## Elastic constant C11 and transverse speed of sound of crystals of space group R3m that contain phosphorus

The table lists 19 crystals of space group R3m that contain phosphorus with their elastic constant C11 and transverse speed of sound. All values were calculated with PET-OMat-S in UPET. Keep in mind that these calculations do not show whether every crystal can be made. Some exist only on paper.

| crystal | C11 (GPa) | transverse speed of sound (km/s) |
|---|---|---|
| In4Sb2PN | 51.27 | 1.22 |
| Y2ZnP2Br2 | 61.22 | 1.70 |
| AlIn6Sb4P3 | 77.50 | 2.11 |
| In5As4P | 90.78 | 2.28 |
| GaIn4As3P2 | 94.69 | 2.40 |
| In5As2P3 | 97.89 | 2.44 |
| ZnSiAsP | 99.00 | 2.56 |
| In7AsP6 | 103.33 | 2.53 |
| AlIn6As2P5 | 103.41 | 2.58 |
| Ga3In4AsP6 | 111.04 | 2.78 |
| Al2In3P5 | 120.08 | 3.06 |
| ZnPtP2 | 120.86 | 1.19 |
| Al3In2P5 | 129.06 | 3.39 |
| Ga7As3P4 | 131.93 | 3.12 |
| Ga5As2P3 | 133.29 | 3.15 |
| Al5As2P3 | 141.32 | 3.90 |
| Al4GaP5 | 153.05 | 4.26 |
| SrTiNi2P2 | 174.35 | 2.92 |
| GaBP2 | 190.59 | 4.43 |

As a rule, the transverse speed of sound is higher where the elastic constant C11 is higher. The rule does not always hold. Among the departures from this tendency is ZnPtP2. Its elastic constant C11 of 120.86 GPa exceeds the 97.89 GPa of In5As2P3, whereas its transverse speed of sound (1.19 km/s) is lower than the 2.44 km/s found for In5As2P3. The transverse speed of sound is highest for GaBP2 (4.43 km/s) and lowest for ZnPtP2 (1.19 km/s).